## Crystals of space group R3m, with density and minimum optical phonon frequency

Below are 10 crystals of space group R3m, each with its density and minimum optical phonon frequency as calculated with GFN1-xTB in tblite 0.8.0.

| crystal | density (g/cm³) | min. optical phonon at Γ (cm⁻¹) |
|---|---|---|
| NbMoS4 | 5.2 | 19.70 |
| Si3Sn5 | 4.8 | 10.19 |
| Al2Ga5SbAs6 | 4.8 | 17.34 |
| Ga3AlAs4 | 4.7 | 39.37 |
| GaIn6P7 | 4.5 | 28.16 |
| Si3Ge3SnC | 4.4 | 46.25 |
| Al3Ga2As5 | 4.4 | 34.69 |
| Si3GeSn | 3.8 | 31.84 |
| AlGa3InP5 | 3.7 | 41.46 |
| Al4InP5 | 2.8 | 42.90 |

The density ranges from 2.8 g/cm³ for Al4InP5 up to 5.2 g/cm³ for NbMoS4. Crystals with a higher minimum optical phonon frequency mostly have a lower density. Ga3AlAs4 and Si3GeSn go against this. Ga3AlAs4 has the higher minimum optical phonon frequency, 39.37 cm⁻¹ to 31.84 cm⁻¹, while its density of 4.7 g/cm³ is higher than the 3.8 g/cm³ of Si3GeSn. Split the table: 3 crystals contain indium. Their mean density is 3.7 g/cm³, against 4.6 g/cm³ for the rest. Some of these crystals exist only on paper, and calculations like these do not tell whether all of them can be made.